**Computed formation energy, band gap and volume per atom for a set of crystals that contain tellurium**

We calculated the formation energy, band gap and volume per atom of 14 crystals that contain tellurium with HSE06, using the unnamed code, and collect the results in the table below. The mean atomic mass is included for reference and is fixed by the formula, independent of the calculations.

| crystal | structure | formation energy (eV/atom) | band gap (eV) | mean atomic mass (u) | volume per atom (Å³) |
|---|---|---|---|---|---|
| Al6Ag2AsP3Te4 | Fmm2 | −0.55 | 1.30 | 65.99 | 25.55 |
| CdCuAgGeTe4 | I-4 | −0.29 | 0.62 | 108.36 | 30.57 |
| Al2Ga2GeSb2Te | C2 | −0.26 | 1.27 | 79.64 | 28.02 |
| ZnBeTe2 | I-42d | −0.55 | 2.77 | 82.40 | 25.43 |
| Hf5TiTe6 | P-62m | −0.81 | 0.00 | 142.16 | 22.85 |
| Zn4CdTeSe4 | R3m | −0.76 | 0.66 | 81.74 | 25.36 |
| Ga2GeTe | I-42d | −0.25 | 0.95 | 84.92 | 26.76 |
| Ag2SnTe2Se | Cmc2_1 | −0.24 | 0.60 | 111.44 | 31.86 |
| Mg5CdTe6 | Pm | −0.97 | 2.83 | 83.29 | 34.02 |
| Al4GeSb2Te | I-42m | −0.28 | 1.60 | 68.96 | 28.09 |
| Ga2CuAgTeSe3 | P1 | −0.54 | 1.27 | 84.42 | 24.96 |
| NaAlTe2 | I-42d | −0.83 | 3.14 | 76.29 | 34.03 |
| Mg4TeS3 | Cm | −1.40 | 2.80 | 40.12 | 25.13 |
| Al2Cu2Te3S | C2 | −0.60 | 2.10 | 74.49 | 25.13 |

The largest band gap in the table belongs to NaAlTe2 (3.14 eV) and the smallest band gap to Hf5TiTe6 (0.00 eV). In general, the band gap decreases as the mean atomic mass increases, so that a higher mean atomic mass mostly goes with a smaller band gap. Comparing Mg5CdTe6 and Al6Ag2AsP3Te4 shows a deviation from this behaviour, since Mg5CdTe6 combines a higher mean atomic mass (83.29 u against 65.99 u) with a band gap that is larger (2.83 eV against 1.30 eV). A further exception concerns Ga2CuAgTeSe3 and Zn4CdTeSe4: Ga2CuAgTeSe3 has the higher mean atomic mass (84.42 u against 81.74 u), yet its band gap of 1.27 eV is larger than the 0.66 eV found for Zn4CdTeSe4. The mean atomic mass of ZnBeTe2 (82.40 u) is close to that of Zn4CdTeSe4 (81.74 u), while the band gap of ZnBeTe2 (2.77 eV) departs clearly from that of Zn4CdTeSe4 (0.66 eV).